**Effective electron mass and volume per atom of crystals that contain silver: calculated values**

In the table, calculated values of the effective electron mass and volume per atom are given for 8 crystals that contain silver. The calculations were performed with GPAW 26.7.0 at the PBE level.

| crystal | electron mass (mₑ) | volume per atom (Å³) |
|---|---|---|
| TaNbAg2O6 (R3) | 0.9 | 12.52 |
| KAgO (I4/mmm) | 0.6 | 23.03 |
| Li2Ag2BrCl3 (Pmm2) | 0.4 | 20.81 |
| BaAg2SnS4 (I222) | 0.3 | 26.22 |
| K5AgS3 (P-62m) | 0.3 | 33.52 |
| AlAgSeS (I2_12_12_1) | 0.2 | 23.40 |
| Ag3I2Br (P-3m1) | 0.2 | 27.86 |
| CuAgBr2 (R3m) | 0.1 | 27.19 |

The extremes of the volume per atom are given by K5AgS3 with 33.52 Å³ at the upper end and by TaNbAg2O6 with 12.52 Å³ at the lower end. The effective electron mass and the volume per atom are found to change in opposite directions in most cases. Not every pair fits. For K5AgS3 the effective electron mass is 0.3 mₑ and the volume per atom is 33.52 Å³. For AlAgSeS they are 0.2 mₑ and 23.40 Å³. The volume per atom of K5AgS3 is larger, although its effective electron mass is larger. The 3 crystals that contain sulfur have a mean volume per atom of 27.71 Å³, while the mean for the others is 22.28 Å³.